**Table of density, mean nearest-neighbour distance and formation energy for crystals that contain nitrogen**

The table lists the density, mean nearest-neighbour distance and formation energy of 6 crystals that contain nitrogen, calculated with LAK in VASP 6.6.1. Some of the crystals here exist only on paper, and calculations such as these do not reveal which of them can be made.

| crystal | density (g/cm³) | mean nearest-neighbour distance (Å) | formation energy (eV/atom) |
|---|---|---|---|
| TiMo3N4 (P-3m1) | 7.962 | 2.175 | -0.729 |
| TaNb2VN4 (Pmm2) | 9.289 | 2.190 | -1.247 |
| AlGaPN (P3m1) | 3.792 | 2.084 | -0.592 |
| AlGa2B3N6 (P31m) | 4.518 | 1.658 | -0.706 |
| YScGaN3 (Imm2) | 5.543 | 2.217 | -1.262 |
| Al3PN2 (P3m1) | 2.883 | 1.970 | -0.962 |

On the whole, the formation energy is lower where the mean nearest-neighbour distance is larger. The tendency does not hold for TiMo3N4 and Al3PN2: TiMo3N4 has the larger mean nearest-neighbour distance, 2.175 Å against 1.970 Å, but a higher formation energy, -0.729 eV/atom against -0.962 eV/atom. The mean nearest-neighbour distance of TiMo3N4 (2.175 Å) is close to that of TaNb2VN4 (2.190 Å). Their formation energy, however, differs clearly: -0.729 eV/atom for TiMo3N4, -1.247 eV/atom for TaNb2VN4.